The values of minimum direct gap and electron affinity shown here for 13 films with (11-20) faces that contain tellurium were obtained from calculations with PBEsol, run in GPAW 26.7.0.

<table>
<tr><th>crystal</th><th>crystal structure</th><th>film</th><th>minimum direct gap (eV)</th><th>electron affinity (eV)</th></tr>
<tr><td>AlCuTe2(11-20)</td><td>P3m1</td><td>6.4 Å</td><td>0.372</td><td>4.9</td></tr>
<tr><td>Ge2SnTe2Se(11-20)</td><td>P3m1</td><td>8.3 Å</td><td>0.677</td><td>4.1</td></tr>
<tr><td>CdHgTeS(11-20)</td><td>P3m1</td><td>6.5 Å</td><td>1.490</td><td>4.0</td></tr>
<tr><td>InBiTe2(11-20)</td><td>R-3m</td><td>9.0 Å</td><td>0.302</td><td>4.0</td></tr>
<tr><td>Ge3Pb2Te5(11-20)</td><td>–</td><td>10 Å, Pb at the surface</td><td>0.308</td><td>3.8</td></tr>
<tr><td>Zn2TeS(11-20)</td><td>R3m</td><td>6.1 Å</td><td>1.906</td><td>3.8</td></tr>
<tr><td>CdTe(11-20)</td><td>wurtzite</td><td>9.2 Å</td><td>1.672</td><td>3.7</td></tr>
<tr><td>MgZn2Te3(11-20)</td><td>P3m1</td><td>6.5 Å</td><td>1.996</td><td>3.7</td></tr>
<tr><td>MgZnTe2(11-20)</td><td>R3m</td><td>8.8 Å</td><td>2.092</td><td>3.5</td></tr>
<tr><td>YInTeSe(11-20)</td><td>R3m</td><td>6.3 Å</td><td>1.277</td><td>3.3</td></tr>
<tr><td>MgTe(11-20)</td><td>wurtzite</td><td>6.8 Å</td><td>2.717</td><td>3.1</td></tr>
<tr><td>Zn3Te2Se(11-20)</td><td>P3m1</td><td>4.2 Å</td><td>2.405</td><td>3.1</td></tr>
<tr><td>K4TeSe(11-20)</td><td>R-3m</td><td>8.3 Å</td><td>1.732</td><td>2.1</td></tr>
</table>

Crystals with a larger electron affinity tend to have a smaller minimum direct gap, though not in every case. The tendency does not hold for Zn2TeS(11-20) and YInTeSe(11-20). Although the electron affinity of Zn2TeS(11-20) is larger (3.8 eV compared with 3.3 eV), its minimum direct gap of 1.906 eV is larger than the 1.277 eV of YInTeSe(11-20). Of the crystals in the table, 3 contain magnesium. Their mean minimum direct gap is 2.268 eV, against 1.214 eV for the others.